## Computed volume per atom and maximum zone-centre phonon frequency without LO shift for a set of crystals of two elements

Using VASP 6.6.1 with revPBE, we calculated the volume per atom and maximum zone-centre phonon frequency without LO shift of 8 crystals of two elements. The table summarizes the values.

```
crystal	structure	volume per atom (Å³)	max. phonon at Γ, no LO shift (cm⁻¹)
NbGe2	I4/mmm	16.760	210
CuCl	wurtzite	20.919	229
VIr	P4/mmm	14.076	232
WSi2	P6_222	13.679	409
Si2Ge	P3m1	21.835	468
MgB2	P6/mmm	9.768	681
AlN	wurtzite	10.762	700
ZrB2	P6/mmm	10.403	762
```

The largest volume per atom in the table belongs to Si2Ge (21.835 Å³), and the smallest belongs to MgB2 (9.768 Å³). The volume per atom and the maximum zone-centre phonon frequency without LO shift mostly move in opposite directions. A crystal with a larger volume per atom usually has a lower maximum zone-centre phonon frequency without LO shift. Comparing Si2Ge with NbGe2 shows an exception. The volume per atom of Si2Ge is larger (21.835 Å³ against 16.760 Å³), while its maximum zone-centre phonon frequency without LO shift is higher (468 cm⁻¹ against 210 cm⁻¹).